This table holds calculated formation energy, volume per atom and density for 16 crystals of space group P-3m1. The method was PBE, and the program was GPAW.

```
crystal      formation energy (eV/atom)  volume per atom (Å³)  density (g/cm³)
Cs2GaAgCl6                        -1.41                  31.8             3.43
LaYAl2O6                          -3.11                  12.9             4.86
MnFeSe2                           -0.19                  16.6             6.71
Lu2ScZn9                          -0.21                  17.9             7.60
Hf2NbN3                           -1.46                  11.4            11.91
Al6Co3AgIr2                       -0.55                  13.2             8.70
CuAu2                             -0.01                  16.4            15.40
AlCo2Si2                          -0.52                  12.5             5.36
MnFeTe2                           -0.02                  19.8             7.68
Ce2ZrO6                           -3.38                  12.8             6.75
BaAg2O2                           -0.91                  18.0             7.10
TaMo3N4                           -0.52                  10.3            10.61
ScNbTe2                           -0.62                  22.9             7.13
Mg2Cu4SiSn                        -0.05                  15.8             5.92
ZrAl4C4                           -0.32                  12.0             3.81
Ba3Mn4PbO12                       -2.00                  13.0             6.57
```

The volume per atom is largest for Cs2GaAgCl6 and smallest for TaMo3N4. The two values are 31.8 Å³ and 10.3 Å³. The volume per atom gives no useful guide to the formation energy for these crystals.

Mean volume per atom: 21.0 Å³ for the 3 crystals that contain silver, 14.9 Å³ for the others. Ce2ZrO6 and Ba3Mn4PbO12 nearly match in volume per atom (12.8 Å³, 13.0 Å³). In formation energy they are well apart (-3.38 eV/atom, -2.00 eV/atom).